The values in the table below are the maximum shift of a host atom and outward shift of the neighbours of 17 point defects in crystals that contain titanium, calculated with PET-OMAD-S using UPET.

| crystal | crystal structure | defect | max. shift of a host atom (Å) | mean outward shift of neighbours (Å) |
|---|---|---|---|---|
| Ti4CN3 | Pmmm | N-on-C antisite, cell of 32 atoms | 0.024 | 0.02 |
| HfTiCN | P4/mmm | N-on-C antisite, −1% biaxial strain in the (001) plane, cell of 32 atoms | 0.034 | 0.02 |
| TiH2 | I4/mmm | H vacancy, +1.6% biaxial strain in the (001) plane, cell of 23 atoms | 0.035 | −0.02 |
| Ti | hcp | Ti vacancy, cell of 35 atoms | 0.046 | −0.01 |
| TiAs | P6_3/mmc | As vacancy (site 1 of 2), cell of 31 atoms | 0.048 | 0.01 |
| ZrHfTiN3 | P3m1 | Ti-on-Zr antisite, +1.5% biaxial strain in the (0001) plane, cell of 24 atoms | 0.070 | −0.06 |
| TiTa2NbC4 | P2/m | Nb vacancy, cell of 31 atoms | 0.090 | 0.01 |
| ZrTiN2 | Pmmn | Ti vacancy, cell of 31 atoms | 0.099 | 0.07 |
| Ti4Nb3Al9 | P4/mmm | Nb-on-Al antisite (next to 8 Al and 4 Ti), cell of 32 atoms | 0.108 | 0.02 |
| TiCoSi | P-62m | Co-on-Ti antisite, cell of 27 atoms | 0.132 | −0.03 |
| TiTaCN | R3m | Ta vacancy, cell of 27 atoms | 0.135 | 0.03 |
| Sr2HfTiO6 | I4/m | Ti-on-Hf antisite, cell of 40 atoms | 0.141 | −0.07 |
| Ti3IrSi4 | Pm | Ti vacancy (site 2 of 3), cell of 31 atoms | 0.155 | −0.10 |
| TiTaSi4 | Amm2 | Ti-on-Si antisite (site 3 of 4), cell of 30 atoms | 0.157 | 0.06 |
| TiSiGe | P2/c | Ti-on-Si antisite, cell of 24 atoms | 0.172 | 0.03 |
| HfTiSi4 | F222 | Ti-on-Si antisite (10-fold site), cell of 36 atoms | 0.211 | 0.02 |
| Ti3NiSi4 | Pm | Ti vacancy (8-fold site), cell of 31 atoms | 0.799 | −0.20 |

The largest outward shift of the neighbours belongs to the Ti vacancy in ZrTiN2 and the smallest outward shift of the neighbours belongs to the Ti vacancy in Ti3NiSi4, with values of 0.07 Å and −0.20 Å. In this set of crystals, knowing the outward shift of the neighbours tells you little about the maximum shift of a host atom.